Each row gives band gap, electron affinity and mean nearest-neighbour distance for one of 8 films with (110) faces. The numbers were calculated with PBEsol, using the unnamed plane-wave code.

```
crystal       crystal structure                    film  band gap (eV)  electron affinity (eV)  mean nearest-neighbour distance (Å)
AlP(110)                      –  12 Å, P at the surface            1.1                    4.60                               2.3435
CdSiP2(110)               I-42d                  10.0 Å            1.0                    4.45                               2.2960
CdS(110)            zinc blende                   6.2 Å            1.7                    4.12                               2.4681
CdTe(110)           zinc blende                  16.1 Å            1.1                    4.10                               2.7816
InAs(110)                     –  9 Å, As at the surface            0.8                    4.08                               2.6183
MgZnTe2(110)              I-42d                  20.0 Å            2.0                    3.52                               2.6511
SrGeF6(110)               Fm-3m                   5.9 Å            5.5                    3.01                               1.8689
AlN(110)            zinc blende                  18.6 Å            2.8                    2.97                               1.8710
```

- Crystals with a larger band gap mostly have a smaller electron affinity.
- The tendency does not hold for AlP(110) compared with InAs(110). AlP(110) has the larger band gap, 1.1 eV against 0.8 eV. Its electron affinity of 4.60 eV is still larger than the 4.08 eV of InAs(110).
- The electron affinity ranges from 2.97 eV for AlN(110) to 4.60 eV for AlP(110).